The table below gives the maximum zone-centre phonon frequency without LO shift and longitudinal speed of sound of 11 crystals of two elements, calculated with SevenNet-0 in SevenNet.

```json
[
  {"crystal": "ZrN", "structure": "rock salt", "max. phonon at Γ, no LO shift (cm⁻¹)": 333.77, "longitudinal speed of sound (km/s)": 7.493},
  {"crystal": "MoN", "structure": "WC type", "max. phonon at Γ, no LO shift (cm⁻¹)": 373.99, "longitudinal speed of sound (km/s)": 7.235},
  {"crystal": "NiB", "structure": "CsCl type", "max. phonon at Γ, no LO shift (cm⁻¹)": 301.77, "longitudinal speed of sound (km/s)": 6.729},
  {"crystal": "SiGe", "structure": "zinc blende", "max. phonon at Γ, no LO shift (cm⁻¹)": 330.88, "longitudinal speed of sound (km/s)": 5.581},
  {"crystal": "Ni4Pd", "structure": "C2/m", "max. phonon at Γ, no LO shift (cm⁻¹)": 265.47, "longitudinal speed of sound (km/s)": 5.535},
  {"crystal": "AgMo7", "structure": "Im-3m", "max. phonon at Γ, no LO shift (cm⁻¹)": 194.62, "longitudinal speed of sound (km/s)": 5.088},
  {"crystal": "Co4Cu", "structure": "Cm", "max. phonon at Γ, no LO shift (cm⁻¹)": 254.13, "longitudinal speed of sound (km/s)": 4.977},
  {"crystal": "Zr2V", "structure": "P-6m2", "max. phonon at Γ, no LO shift (cm⁻¹)": 168.20, "longitudinal speed of sound (km/s)": 4.432},
  {"crystal": "MgAg", "structure": "R-3m", "max. phonon at Γ, no LO shift (cm⁻¹)": 249.58, "longitudinal speed of sound (km/s)": 3.651},
  {"crystal": "ThPt3", "structure": "Cu3Au type", "max. phonon at Γ, no LO shift (cm⁻¹)": 127.25, "longitudinal speed of sound (km/s)": 3.562},
  {"crystal": "CrAu3", "structure": "Cu3Au type", "max. phonon at Γ, no LO shift (cm⁻¹)": 103.76, "longitudinal speed of sound (km/s)": 2.863}
]
```

If we sort the table by longitudinal speed of sound, ZrN comes out on top with 7.493 km/s and CrAu3 at the bottom with 2.863 km/s. You will see that maximum zone-centre phonon frequency without LO shift and longitudinal speed of sound tend to rise together: where the maximum zone-centre phonon frequency without LO shift is higher, the longitudinal speed of sound is mostly higher as well. A counterexample is MoN, which has a higher maximum zone-centre phonon frequency without LO shift than ZrN (373.99 cm⁻¹ against 333.77 cm⁻¹) and still a longitudinal speed of sound that is lower (7.235 km/s against 7.493 km/s). With 333.77 cm⁻¹ and 330.88 cm⁻¹, ZrN and SiGe are almost equal in maximum zone-centre phonon frequency without LO shift, yet the longitudinal speed of sound is 7.493 km/s for ZrN and 5.581 km/s for SiGe.